Below are the calculated density, lattice parameter b and bulk modulus of 9 crystals of space group Pmmm that contain chlorine. All values come from PET-MAD-S 1.6 calculations in UPET 0.3.1.

```
crystal       density (g/cm³)  b (Å)  bulk modulus (GPa)
CsPbICl2                4.332  5.578                  17
CsSnI2Cl                4.247  5.473                  18
RbPbIBrCl               4.191  5.926                  20
KPbIBrCl                3.857  5.902                  20
Cs2Pb2Br3Cl3            4.348  5.959                  22
Y2PICl2                 3.834  5.550                  53
Y2PCl2F                 3.262  5.539                  63
Sc2PBr2Cl               3.528  5.372                  63
Sn2NClF4                3.763  4.743                  78
```

Crystals with a higher density mostly have a lower bulk modulus. Cs2Pb2Br3Cl3 does not follow this tendency: its density is higher than that of CsSnI2Cl (4.348 g/cm³ compared with 4.247 g/cm³), yet its bulk modulus is higher (22 GPa compared with 18 GPa). Averaged over the 3 crystals that contain phosphorus, the density is 3.541 g/cm³, compared with 4.123 g/cm³ for the rest.